## Computed lattice parameter a and density for a set of crystals of space group P3m1

For 10 crystals of space group P3m1, the lattice parameter a and density were calculated with PW91 using Quantum ESPRESSO. The results are given in the table below. The values of mean atomic mass were taken from the formulas and were not part of the computed results.

| crystal | a (Å) | density (g/cm³) | mean atomic mass (u) |
|---|---|---|---|
| ZrHfNbN3 | 3.20 | 9.68 | 67 |
| GaInN2 | 3.39 | 6.39 | 53 |
| Zn2SeS | 3.94 | 4.62 | 60 |
| GaInP2 | 4.04 | 4.34 | 62 |
| GaInAs2 | 4.21 | 5.21 | 84 |
| Cd2Hg2SeS3 | 4.26 | 6.07 | 100 |
| Cd2Pb2SeS3 | 4.28 | 5.42 | 102 |
| Hg2SeS | 4.33 | 7.38 | 128 |
| Cd2TeS | 4.42 | 5.19 | 96 |
| GaInSb2 | 4.52 | 5.37 | 107 |

The lattice parameter a was largest for GaInSb2 (4.52 Å) and smallest for ZrHfNbN3 (3.20 Å). In most cases, a larger lattice parameter a was accompanied by a higher mean atomic mass. An exception was Zn2SeS, whose lattice parameter a of 3.94 Å exceeded the 3.20 Å of ZrHfNbN3, while its mean atomic mass of 60 u was lower than the 67 u of ZrHfNbN3.